**Substitution energy, distance to the site's neighbours and change in volume per atom for point defects in crystals that contain copper**

Here we look at 13 point defects in crystals that contain copper. Their substitution energy, distance to the site's neighbours and change in volume per atom were calculated with PET-OMat-S, using UPET 0.3.1, and are collected in the table.

```
crystal,crystal structure,defect,substitution energy (eV),mean distance to neighbours (Å),change in volume (%)
NbCu3Se4,P-43m,"Re-doped, cell of 32 atoms",3.210,2.4235,-1.6
Al2CuAg,P4mm,"Li-doped, cell of 32 atoms",-0.535,2.8104,-0.7
AlCu,WC type,"Co-doped, cell of 36 atoms",-0.561,2.6555,-0.6
V3Cu2,I4/mmm,"Ni-doped, cell of 25 atoms",-0.463,2.7091,-0.5
Al3NiCu,P3m1,"Co-doped, cell of 30 atoms",0.117,2.5482,0.0
Ga3InCu4O8,P2/m,"Zn-doped, cell of 32 atoms",-0.033,1.9028,0.9
GaCuSe2,P3m1,"Sn-doped, cell of 36 atoms",0.810,2.9300,1.1
Cu2ZnSnSe4,I-4,"Cr-doped, cell of 32 atoms",0.634,2.5154,1.4
KCuH3,I4/mcm,"Rb-doped, cell of 40 atoms",0.178,2.9032,1.8
MgCu3Se2S2,P3m1,"Bi-doped, cell of 32 atoms",2.252,2.6742,2.1
Cu2GeO4,I4_1/amd,"In-doped, cell of 28 atoms",1.163,2.0841,2.9
NaCu2,cubic Laves,"Cd-doped, cell of 24 atoms",-0.113,2.6909,3.8
Cu2O,Pn-3m,"Sn-doped, cell of 24 atoms",0.098,2.2982,4.9
```

The highest substitution energy in the table is that of Re-doped NbCu3Se4, at 3.210 eV. At the other end stands Co-doped AlCu, with -0.561 eV. The change in volume per atom does not follow the substitution energy in any clear way for these crystals. Splitting the table helps: the 4 crystals that contain selenium average 1.726 eV in substitution energy, while the others average -0.017 eV.

Each defect is neutral, and its energy is taken relative to the pure elements with which atoms are exchanged.